For 12 crystals that contain bismuth, the following table gives the density and volume per atom as calculated with PET-OMat-S in UPET. Keep in mind that the mean atomic mass column is taken from the formula, not from the calculations.

| crystal | structure | density (g/cm³) | mean atomic mass (u) | volume per atom (Å³) |
|---|---|---|---|---|
| K3Bi2SbO9 | P4/mmm | 5.921 | 53 | 14.977 |
| CoPdBiAs | Pmm2 | 10.056 | 112 | 18.547 |
| Al3Ga3BiAs5 | P3m1 | 4.803 | 73 | 25.173 |
| In2Au2Bi | P3m1 | 10.704 | 167 | 25.831 |
| Mg3BiAs | Cmme | 4.311 | 71 | 27.489 |
| Ga4BiSbAs2 | Pmm2 | 5.694 | 95 | 27.683 |
| Sr2Au2BiAs | Amm2 | 8.368 | 142 | 28.214 |
| In4BiAsP2 | P1 | 5.499 | 101 | 30.392 |
| CaBi3 | Cu3Au type | 8.867 | 167 | 31.228 |
| GaIn3Bi2Sb2 | Cm | 6.090 | 134 | 36.659 |
| Sr3Ca5In2Bi2 | Fmm2 | 4.169 | 93 | 36.869 |
| BaSrBi | Imm2 | 5.511 | 145 | 43.579 |

No crystal here goes above the density of In2Au2Bi, which is 10.704 g/cm³, or below that of Sr3Ca5In2Bi2, which is 4.169 g/cm³. The mean atomic mass and the density mostly go up together in this table: a higher mean atomic mass usually comes with a higher density. In4BiAsP2 goes against this: its mean atomic mass is higher than that of K3Bi2SbO9 (101 u against 53 u), yet its density is lower (5.499 g/cm³ against 5.921 g/cm³). The heavier atoms of In4BiAsP2 would suggest a higher density, yet it is less dense than K3Bi2SbO9. The explanation lies in the volume per atom: 30.392 Å³ for In4BiAsP2 and 14.977 Å³ for K3Bi2SbO9. As density is mean atomic mass over volume per atom, the larger volume decides the outcome. BaSrBi is a further exception. Its mean atomic mass is higher than that of CoPdBiAs (145 u against 112 u), yet its density is lower than that of CoPdBiAs (5.511 g/cm³ against 10.056 g/cm³). Although the atoms of BaSrBi are heavier than those of CoPdBiAs, BaSrBi is the less dense of the two. This is because each atom occupies more space, 43.579 Å³ compared with 18.547 Å³. Density is mean atomic mass over volume per atom, so the volume wins out here. Calculations of this kind do not tell us whether all of these crystals can actually be made. Some of them exist only on paper.